For 17 point defects in crystals that contain magnesium, the table gives the defect formation energy and maximum shift of a host atom that MACE-MPA-0+D3(BJ) calculations in MACE 0.3.16 yield.

| crystal | crystal structure | defect | defect formation energy (eV) | max. shift of a host atom (Å) |
|---|---|---|---|---|
| Mg2SiGeO6 | R3 | Mg-on-Ge antisite, cell of 40 atoms | 1.5 | 0.12 |
| MgHgTeSe | R3m | H interstitial, cell of 29 atoms | 0.8 | 0.55 |
| Mg2NbAlO6 | R3 | Al vacancy, cell of 39 atoms | 11.0 | 0.28 |
| MgZn5O6 | P3m1 | O vacancy (site 2 of 6), cell of 35 atoms | 4.3 | 0.35 |
| MgZn2Te3 | P3m1 | Te vacancy (next to 1 Mg and 3 Zn), cell of 23 atoms | 3.4 | 1.11 |
| Mg3Cd3SeS5 | P3m1 | Mg vacancy (next to 1 S and 3 Se), cell of 35 atoms | 4.7 | 0.19 |
| MgO | rock salt | O vacancy, cell of 31 atoms | 7.9 | 0.01 |
| Mg2Zn3CdTe6 | P3m1 | Mg vacancy (site 1 of 2), cell of 35 atoms | 2.9 | 0.30 |
| Mg4ZrTiO8 | C2/m | Mg vacancy (6-fold site), cell of 27 atoms | 8.0 | 0.18 |
| Mg2ZnCdTe4 | P1 | Zn vacancy (site 1 of 2), cell of 31 atoms | 1.8 | 0.20 |
| MgGeN2 | R-3m | N vacancy, cell of 27 atoms | 3.4 | 0.04 |
| MgZn3O4 | Pmm2 | Mg vacancy, −1% biaxial strain in the (001) plane, cell of 31 atoms | 7.2 | 0.16 |
| MgZnSe2 | P3m1 | Zn vacancy (site 1 of 3), cell of 35 atoms | 3.1 | 0.22 |
| MgZnCdO3 | Cm | Cd vacancy (site 1 of 2), cell of 35 atoms | 3.9 | 0.14 |
| MgBr2 | CdI2 type | Mg vacancy, −0.5% biaxial strain in the (0001) plane, cell of 26 atoms | 0.2 | 0.07 |
| MgZnSi2O6 | R3 | Zn-on-Mg antisite, cell of 40 atoms | 3.2 | 0.03 |
| SrMg2CS | P3m1 | S vacancy, cell of 29 atoms | 4.4 | 0.30 |

Of all entries, the Te vacancy in MgZn2Te3 has the largest maximum shift of a host atom, at 1.11 Å, and the O vacancy in MgO the smallest maximum shift of a host atom, at 0.01 Å. In this table, the defect formation energy and the maximum shift of a host atom show no clear relation. Crystals that contain tellurium, 4 in this table, reach a mean maximum shift of a host atom of 0.54 Å, while the others average 0.16 Å. The calculations treat the defects as neutral and take the pure elements as the source and sink of exchanged atoms.